The table below lists the band gap, electron affinity and ionisation energy of 10 films that contain sodium, all calculated with SCAN in VASP. The crystal structures used here had been relaxed beforehand with r2SCAN.

| crystal | crystal structure | film | band gap (eV) | electron affinity (eV) | ionisation energy (eV) |
|---|---|---|---|---|---|
| NaIO4(001) | I4_1/a | 5.9 Å | 2.945 | 5.72 | 8.7 |
| NaLaTe2(10-10) | R-3m | 7.9 Å | 1.903 | 3.57 | 5.5 |
| NaReO4(101) | I4_1/a | 9.8 Å | 4.088 | 3.36 | 7.5 |
| NaAgCl2(001) | – | 11 Å, Na at the surface | 2.260 | 2.75 | 5.0 |
| NaSbO2(001) | C2/c | 8.7 Å | 2.156 | 2.64 | 4.8 |
| NaBeAs(11-20) | P6_3/mmc | 3.8 Å | 2.023 | 2.31 | 4.3 |
| Na2PtC2(11-20) | P-3m1 | 4.5 Å | 0.942 | 2.01 | 3.0 |
| Na3Sb(0001) | P6_3/mmc | 19.1 Å | 0.941 | 1.93 | 2.9 |
| NaLaO2(11-20) | R-3m | 5.4 Å | 2.246 | 1.25 | 3.5 |
| NaHO(010) | P2_1/m | 6.8 Å | 3.243 | 1.17 | 4.4 |

There is a tendency for the electron affinity and the ionisation energy to rise together: crystals with a larger electron affinity usually have a higher ionisation energy. Na2PtC2(11-20) and NaHO(010) go against the tendency. Although the electron affinity of Na2PtC2(11-20) is larger (2.01 eV versus 1.17 eV), its ionisation energy is lower than that of NaHO(010) (3.0 eV versus 4.4 eV). The ionisation energy is highest for NaIO4(001), at 8.7 eV, and lowest for Na3Sb(0001), at 2.9 eV. Of the crystals in the table, 5 contain oxygen. Their mean ionisation energy is 5.8 eV, while that of the others is 4.1 eV.